Below you'll find 9 point defects in crystals that contain oxygen with their change in volume per atom and distance to the site's neighbours. These are calculated values. The method was MACE-MPA-0+D3(BJ), run in MACE 0.3.16.

```
crystal   crystal structure                                             defect  change in volume (%)  mean distance to neighbours (Å)
Y2Si2O7                C2/m                                             25% Al                   2.8                             1.76
SnSiO4                 Cmmm                                            3.12% N                   0.1                             2.00
Ba2SrPbO             P4/mmm  16.7% Zr, +3.6% biaxial strain in the (001) plane                  -2.0                             2.05
BaZrO3     cubic perovskite                         Ni-doped, cell of 35 atoms                  -1.9                             2.07
InAgO2                 R-3m                         Zn-doped, cell of 28 atoms                  -2.2                             2.14
YTaO4                  P2/c                                             25% Hf                  -3.8                             2.23
BaTiO3                  R3m                         Sr-doped, cell of 35 atoms                   6.1                             2.33
Ti3PbO7              P2_1/m                         Sn-doped, cell of 44 atoms                  -0.5                             2.40
NaFeO2                 C2/m                         Ba-doped, cell of 32 atoms                   4.4                             2.53
```

Sr-doped BaTiO3 has the largest change in volume per atom in the table, at 6.1 %. YTaO4 with 25% Hf has the smallest, at -3.8 %. Knowing the change in volume per atom of a crystal here tells you little about its distance to the site's neighbours.